**Crystals of space group Cm: density and minimum direct gap**

Here are 10 crystals of space group Cm, each with its density and minimum direct gap. The numbers come from calculations with rVV10, run in the unnamed code.

| crystal | density (g/cm³) | minimum direct gap (eV) |
|---|---|---|
| Al3B4N7 | 2.36 | 3.3 |
| SnSeS | 5.02 | 0.7 |
| CrW2MoO12 | 5.80 | 1.2 |
| W2Mo3Se7S3 | 7.04 | 1.4 |
| GeSn3O4 | 5.73 | 1.7 |
| CdSnO2 | 6.57 | 1.6 |
| Mo2Te3S | 6.79 | 0.9 |
| ScBN2 | 3.54 | 0.3 |
| Li3AlGa2Se3S3 | 3.93 | 0.9 |
| W2MoS6 | 6.53 | 1.5 |

The minimum direct gap is largest for Al3B4N7 (3.3 eV) and smallest for ScBN2 (0.3 eV). There is no clear link between the density and the minimum direct gap in these crystals.

Computing a crystal's properties does not show that it can be made. Several of these crystals exist only on paper.